We report here the volume per atom, Young's modulus and elastic constant C11 of 10 crystals that contain lead, as calculated at the PET-OMat-S level in UPET 0.3.1. The column for mean atomic mass requires no calculation, since it is fixed by the formula of each crystal.

```
crystal      structure  volume per atom (Å³)  mean atomic mass (u)  Young's modulus (GPa)  C11 (GPa)
Si3Pb3N8           P-6                14.116                    58                 131.12      163.6
Cu2PbPN         P4/mmm                16.419                    76                  47.01      213.2
VCo2Pb         Heusler                14.433                    94                  94.02      163.3
SiGePb2            R3m                32.290                   129                  61.93       80.5
Si3Ge4Pb          P3m1                24.420                    73                  74.96       95.9
SnPb4TeSe4         R3m                30.636                   139                  51.95       67.9
SiPb3           P6_3mc                36.714                   162                  13.13       33.3
Pb2SeS            R-3m                28.518                   131                  62.44       79.5
GePbC2          P6_3mc                15.469                    76                 202.29      235.9
TiCo6Si3Pb3       P3m1                14.733                    85                 104.47      177.3
```

In general, the mean atomic mass tends to be lower where the elastic constant C11 is higher. TiCo6Si3Pb3 and Si3Ge4Pb depart from this pattern: with 177.3 GPa against 95.9 GPa, TiCo6Si3Pb3 has the higher elastic constant C11, yet its mean atomic mass of 85 u is higher than the 73 u found for Si3Ge4Pb. GePbC2 also departs from the trend when compared with Si3Pb3N8, as it combines a higher elastic constant C11 (235.9 GPa versus 163.6 GPa) with a higher mean atomic mass (76 u versus 58 u). GePbC2 shows the highest elastic constant C11 (235.9 GPa) and SiPb3 the lowest (33.3 GPa).